**Calculated effective hole mass and band gap for crystals that contain silicon**

We calculated the effective hole mass and band gap of 13 crystals that contain silicon with r2SCAN, using GPAW 26.7.0. The table shows the results. Before these calculations, the structures were relaxed with a different method, PBEsol. The mean atomic mass in the table is not a calculated result but follows directly from the formula.

```
crystal,structure,mean atomic mass (u),hole mass (mₑ),band gap (eV)
YTaSiGeO8,I-4m2,41.5,2.549,3.99
Si2N2O,Cmc2_1,20.0,2.373,5.61
Si3CO8,C2,18.7,2.224,6.70
TiSiO4,Cmmm,23.3,1.779,1.56
HfSiO4,Cmmm,45.1,1.672,2.52
SiGeO4,Cmmm,27.5,1.296,3.83
Zn2SiO4,spinel,31.8,1.137,3.32
SiGe2S6,C2,40.6,0.981,1.95
HfNiSi,half-Heusler,88.4,0.639,0.87
Zn2Cu4SiGeS8,C2,46.4,0.638,1.21
Sr3Ga3SiGe2H3,R3,54.0,0.426,0.72
SiSnC2,R3m,42.7,0.402,1.23
Si5Sn3,P-4m2,62.1,0.145,0.32
```

The effective hole mass ranges from 0.145 mₑ for Si5Sn3 to 2.549 mₑ for YTaSiGeO8. Crystals with a larger band gap mostly have a larger effective hole mass as well. The tendency does not hold for Zn2SiO4 and TiSiO4. Although the band gap of Zn2SiO4 is larger (3.32 eV against 1.56 eV), its effective hole mass is smaller (1.137 mₑ against 1.779 mₑ). The 7 crystals that contain oxygen have a mean effective hole mass of 1.861 mₑ, while the others have one of 0.538 mₑ.